**A table of band gap, ionisation energy and electron affinity for sheets that contain oxygen**

Take 6 sheets that contain oxygen. Their band gap, ionisation energy and electron affinity were worked out with PBE+rVV10L in VASP, and that is what the table shows. Before any of this, the structures had been relaxed with a different method, PBE+D3(BJ).

```json
[
  {"crystal": "SnO", "form": "3 layers", "band gap (eV)": 0.48, "ionisation energy (eV)": 4.356, "electron affinity (eV)": 3.881},
  {"crystal": "SnO2", "form": "3 layers", "band gap (eV)": 2.05, "ionisation energy (eV)": 8.268, "electron affinity (eV)": 6.222},
  {"crystal": "PbO", "form": "2 layers", "band gap (eV)": 2.33, "ionisation energy (eV)": 4.750, "electron affinity (eV)": 2.422},
  {"crystal": "SbBrO", "form": "single layer", "band gap (eV)": 1.74, "ionisation energy (eV)": 6.729, "electron affinity (eV)": 4.991},
  {"crystal": "NaBH4O4", "form": "single layer", "band gap (eV)": 4.60, "ionisation energy (eV)": 5.945, "electron affinity (eV)": 1.350},
  {"crystal": "MgH2O2", "form": "2 layers", "band gap (eV)": 3.31, "ionisation energy (eV)": 4.466, "electron affinity (eV)": 1.155}
]
```

If you sort by band gap, the electron affinities tend to drop as you go, so a larger band gap mostly goes with a smaller electron affinity. The tendency does not hold for every pair. SnO2 has the larger band gap (2.05 eV against 0.48 eV for SnO), yet its electron affinity of 6.222 eV is larger than that of SnO, at 3.881 eV. Of all the crystals here, the band gap is largest for NaBH4O4 (4.60 eV) and smallest for SnO (0.48 eV).